### Table of elastic constant C11, density, formation energy and mean nearest-neighbour distance for crystals that contain yttrium

Using SevenNet with SevenNet-0, I obtained the elastic constant C11, density, formation energy and mean nearest-neighbour distance of 13 crystals that contain yttrium, listed in the table below.

```
crystal             C11 (GPa)  density (g/cm³)  formation energy (eV/atom)  mean nearest-neighbour distance (Å)
YGa3N4 (Pm-3m)          328.3             6.44                       -0.36                                 2.25
YTaSi2O8 (I-4)          349.1             6.15                       -2.92                                 1.75
YAgSO (R3m)             137.3             5.78                       -1.72                                 2.45
YInN2 (P3m1)            176.2             5.57                       -0.74                                 2.22
Y2GaInO6 (P-6m2)        217.8             5.54                       -2.66                                 2.09
LaYTi2Se6 (Fm-3m)       106.3             5.51                       -1.20                                 2.67
DyY2ClO4 (P4/mmm)       166.1             5.33                       -3.28                                 2.36
NdY2ClO4 (P4/mmm)       149.2             4.87                       -3.23                                 2.39
YHF (half-Heusler)       62.3             4.33                       -1.95                                 2.39
YScN2 (P3m1)            183.9             4.30                       -1.68                                 2.22
CaYSbS (P4/mmm)          83.3             4.26                       -1.51                                 2.99
CaYAsS (P4/mmm)         104.5             4.06                       -1.77                                 2.87
CaYPS (P4/mmm)          125.8             3.46                       -1.81                                 2.84
```

The lowest elastic constant C11 in this set is that of YHF (62.3 GPa), and the highest is that of YTaSi2O8 (349.1 GPa). As a rule, though with some exceptions, I find a smaller mean nearest-neighbour distance for crystals whose elastic constant C11 is higher. For CaYPS and YHF, the trend is reversed: CaYPS has the higher elastic constant C11 of the two (125.8 GPa and 62.3 GPa), but the mean nearest-neighbour distance of CaYPS (2.84 Å) is larger than that of YHF (2.39 Å). The mean elastic constant C11 is 104.5 GPa among the 3 crystals that contain calcium and 187.7 GPa among the others.